The following 17 crystals of two elements are shown with minimum direct gaps. The calculations used r2SCAN and were run in Quantum ESPRESSO 7.5. The structures were not relaxed with the method used here. They were relaxed with PBEsol first. Unlike the other values, the mean atomic mass follows directly from the formula.

| crystal | mean atomic mass (u) | minimum direct gap (eV) |
|---|---|---|
| BN (zinc blende) | 12 | 9.559 |
| BeO (zinc blende) | 13 | 8.358 |
| BaCl2 (fluorite) | 69 | 6.126 |
| CsBr (CsCl type) | 106 | 5.288 |
| LaCl3 (P6_3/m) | 61 | 5.121 |
| Sc2O3 (R-3c) | 28 | 5.007 |
| KI (rock salt) | 83 | 4.627 |
| ZrO2 (Pca2_1) | 41 | 4.593 |
| AlN (zinc blende) | 20 | 4.574 |
| CaH2 (fluorite) | 14 | 3.551 |
| Ta2O5 (Pbam) | 63 | 3.105 |
| TiO2 (P4_2/nmc) | 27 | 3.060 |
| AlP (wurtzite) | 29 | 2.883 |
| Al4C3 (R-3m) | 21 | 2.360 |
| AlN (WC type) | 20 | 2.284 |
| La2O3 (P6/mmm) | 65 | 2.276 |
| BaS2 (Cmcm) | 67 | 2.159 |

Of these crystals, BN has the largest minimum direct gap, at 9.559 eV. BaS2 has the smallest minimum direct gap, at 2.159 eV. The mean atomic mass and the minimum direct gap show no clear relation here.